## Results for crystals of space group P4mm: volume per atom, effective electron mass and band gap

The volume per atom, effective electron mass and band gap of 19 crystals of space group P4mm follow, all computed in VASP 6.6.1 with r2SCAN.

| crystal | volume per atom (Å³) | electron mass (mₑ) | band gap (eV) |
|---|---|---|---|
| Sc2AlInN4 | 11.12 | 0.308 | 0.600 |
| SrCaTi2O6 | 11.76 | 0.616 | 2.261 |
| Y3GaIn2N6 | 13.34 | 0.148 | 0.869 |
| NaSn2BiO6 | 13.50 | 0.298 | 2.055 |
| MoTeO6 | 13.51 | 0.358 | 0.957 |
| Ba3ZrTi2O9 | 13.54 | 0.714 | 2.220 |
| BaHfSnPbO6 | 14.05 | 0.428 | 3.192 |
| CaTiPb2O6 | 14.10 | 0.375 | 0.939 |
| MgZrO3 | 14.13 | 0.460 | 2.849 |
| SrTiPb2O6 | 14.16 | 0.291 | 1.020 |
| BaZr2PbO6 | 14.71 | 0.537 | 3.657 |
| BaTiPb2O6 | 14.72 | 0.249 | 0.569 |
| Sr2Cu2SeSF2 | 17.51 | 0.323 | 1.906 |
| SrHfS3 | 24.60 | 0.275 | 1.052 |
| SnPbI2F2 | 26.99 | 0.394 | 2.053 |
| SrHfSe3 | 28.54 | 0.255 | 0.735 |
| Rb2Mg2SbP | 30.38 | 0.209 | 1.549 |
| Cs2Mg2SbP | 32.77 | 0.381 | 1.321 |
| CsTlICl | 46.73 | 0.391 | 3.069 |

At the top in effective electron mass stands Ba3ZrTi2O9 with 0.714 mₑ, at the bottom Y3GaIn2N6 with 0.148 mₑ. A larger band gap mostly goes with a larger effective electron mass. Exceptions exist, among them Rb2Mg2SbP and Sc2AlInN4. The band gap of Rb2Mg2SbP is larger (1.549 eV versus 0.600 eV), while its effective electron mass is smaller (0.209 mₑ versus 0.308 mₑ). Whether every crystal listed can be made remains open, since calculations of this kind do not show it. Some exist only on paper.